Calculated maximum atomic spin moment and Fermi velocity of crystals of three elements

Here we compare 10 crystals of three elements by their maximum atomic spin moment and Fermi velocity. The values are not measured but calculated, with PBEsol in CP2K.

| crystal | max. spin moment of an atom (μB) | mean Fermi velocity (×10⁵ m/s) |
|---|---|---|
| VNiAs (half-Heusler) | 2.0 | 1.464 |
| CoMoSi (half-Heusler) | 0.4 | 1.858 |
| TiFeP (half-Heusler) | 0.0 | 1.931 |
| Fe2NiRu (P4/mmm) | 2.4 | 2.258 |
| Co2CuPt (Cm) | 1.9 | 2.641 |
| Co2CuAg (Cm) | 1.8 | 3.073 |
| FeCoNi2 (Pmmm) | 2.7 | 3.136 |
| MnCoSb (half-Heusler) | 3.6 | 3.251 |
| CrMoN2 (R-3m) | 2.8 | 4.041 |
| CrWN2 (R-3m) | 2.9 | 4.790 |

Looking down the column for Fermi velocity, we find the highest value for CrWN2 (4.790 ×10⁵ m/s) and the lowest for VNiAs (1.464 ×10⁵ m/s). On the whole, the maximum atomic spin moment is larger where the Fermi velocity is higher, though the tendency is not without exceptions. An exception is TiFeP: its Fermi velocity is higher than that of VNiAs (1.931 ×10⁵ m/s against 1.464 ×10⁵ m/s), yet its maximum atomic spin moment is smaller (0.0 μB against 2.0 μB). Another counter-example is provided by Co2CuAg and Fe2NiRu. Of the two, Co2CuAg has the higher Fermi velocity (3.073 ×10⁵ m/s against 2.258 ×10⁵ m/s), but its maximum atomic spin moment (1.8 μB) is smaller than that of Fe2NiRu (2.4 μB).